Calculations with PBE in Quantum ESPRESSO 7.5 provide the formation energy, band gap and lattice parameter a of 17 crystals of space group F-43m that contain oxygen, which are set out in the table below.

| crystal | formation energy (eV/atom) | band gap (eV) | a (Å) |
|---|---|---|---|
| ZnCuO2 | -0.8717 | 0.0 | 9.1537 |
| BaSrCrBiO6 | -2.0040 | 0.0 | 8.3607 |
| HfMnFe4O8 | -1.5812 | 0.0 | 8.6711 |
| SrCaTiFeO6 | -2.5298 | 0.0 | 7.6562 |
| BaNaSrClO6 | -1.2092 | 0.8 | 8.0166 |
| LiAlIr4O8 | -0.8972 | 0.9 | 8.5934 |
| KNaNbSbO6 | -1.9757 | 2.3 | 7.9834 |
| KLaHfTiO6 | -3.0873 | 2.4 | 8.0645 |
| SrCaZrTiO6 | -3.1353 | 2.5 | 8.0525 |
| CaZrTiPbO6 | -2.7133 | 2.5 | 8.0766 |
| RbSrLaWO6 | -2.5802 | 2.6 | 8.6327 |
| SnSiO4 | -1.9290 | 2.8 | 8.1791 |
| SrTiSnPbO6 | -2.2090 | 2.9 | 8.0599 |
| GeCO4 | -0.9533 | 3.1 | 7.1597 |
| BaCaYTaO6 | -3.0738 | 3.4 | 8.4284 |
| ZnSO4 | -1.3330 | 4.2 | 7.8762 |
| Na4WMoO8 | -2.1178 | 4.5 | 9.2389 |

In this table, the lattice parameter a and the band gap do not appear to be related in any clear way.